This table lists the electron affinity, ionisation energy and band gap of 15 sheets that contain sulfur, calculated with PBE in SIESTA.

```
crystal,electron affinity (eV),ionisation energy (eV),band gap (eV)
Pb4S3O,2.66,3.66,1.006
Pb2SO,2.53,3.88,1.345
Ge2SeS,3.34,4.79,1.452
Bi6Te6SeS2,4.51,5.48,0.971
As2S3,4.49,5.53,1.044
PtSnSe2S2,4.79,5.60,0.808
HfPtSe2S2,5.17,5.67,0.499
MnBi2S4,4.72,5.70,0.984
GaS,3.65,6.07,2.412
NbInS4,5.96,6.17,0.216
MoS3,5.09,6.20,1.114
Zr3TiS8,5.57,6.27,0.705
ZrS2,5.33,6.47,1.140
ZrSnS4,6.29,6.49,0.201
HfSnS4,6.32,6.62,0.308
```

As a tendency, the band gap is smaller for crystals whose electron affinity is larger. The tendency does not hold for ZrS2 and Bi6Te6SeS2. Although the electron affinity of ZrS2 is larger (5.33 eV compared with 4.51 eV), its band gap, 1.140 eV, is larger than that of Bi6Te6SeS2, 0.971 eV. Separating the 3 crystals that contain tin from the others gives mean values of the band gap of 0.439 eV and 1.074 eV, respectively.